# Crystals of space group P4/mmm that contain iodine, calculated maximum zone-centre phonon frequency without LO shift, elastic constant C33, formation energy and elastic constant C13

The table below lists the maximum zone-centre phonon frequency without LO shift, elastic constant C33, formation energy and elastic constant C13 of 9 crystals of space group P4/mmm that contain iodine, as calculated with MACE-MPA-0 in MACE 0.3.16.

\begin{tabular}{lrrrr}
\hline
crystal & max. phonon at Γ, no LO shift (cm⁻¹) & C33 (GPa) & formation energy (eV/atom) & C13 (GPa) \\
\hline
CsBaI2Cl & 205.4 & 37.5 & -2.003 & 3 \\
Cs2LiGaI6 & 165.6 & 4.2 & -1.124 & 4 \\
Tl2ICl & 62.5 & 34.1 & -0.931 & 5 \\
CsSnI2Cl & 57.3 & 40.8 & -1.262 & 8 \\
Cs2AgSbI6 & 119.1 & 15.8 & -0.958 & 8 \\
Cs2InAuI6 & 139.3 & 19.4 & -0.962 & 12 \\
NaYBiI & 142.7 & 55.4 & -0.957 & 15 \\
NaNdBiI & 135.2 & 63.2 & -1.020 & 16 \\
Sc2BiIO4 & 492.3 & 150.3 & -2.463 & 41 \\
\hline
\end{tabular}

Of the crystals listed, Sc2BiIO4 has the highest elastic constant C13, at 41 GPa, and CsBaI2Cl the lowest, at 3 GPa. For most entries, a higher elastic constant C13 is accompanied by a higher elastic constant C33. This does not hold for Cs2AgSbI6 and CsBaI2Cl. The elastic constant C13 of Cs2AgSbI6 is higher (8 GPa against 3 GPa), but its elastic constant C33 is lower (15.8 GPa against 37.5 GPa). The 3 crystals that contain bismuth have a mean elastic constant C13 of 24 GPa, the others one of 7 GPa.